## The minimum direct gaps of crystals of three elements from calculation

For 9 crystals of three elements I computed the minimum direct gaps with r2SCANh. The calculations were carried out in the unnamed code, and the table summarizes the results. All calculations start from structures that I relaxed previously with r2SCAN. The mean atomic mass follows from the formula and does not depend on the calculations.

\begin{tabular}{lrrr}
\hline
crystal & structure & minimum direct gap (eV) & mean atomic mass (u) \\
\hline
Zn2HgTe3 & P1 & 1.09 & 119 \\
Cd2TeSe & I-42d & 1.53 & 108 \\
ZnSnSb2 & I-42d & 0.60 & 107 \\
Zn2TeSe & I-42d & 2.31 & 84 \\
YIn4N5 & C2/m & 1.55 & 62 \\
ScIn5N6 & P3m1 & 1.13 & 59 \\
MgHfO3 & R3c & 6.79 & 50 \\
Zr3Ge3N8 & R-3m & 2.60 & 43 \\
MgTiO3 & R3c & 4.97 & 24 \\
\hline
\end{tabular}

I observe a general tendency for the mean atomic mass to be lower in crystals whose minimum direct gap is larger, with some exceptions. This does not hold for Zn2TeSe and ScIn5N6. Although Zn2TeSe has the larger minimum direct gap (2.31 eV against 1.13 eV), its mean atomic mass (84 u) is higher than that of ScIn5N6 (59 u).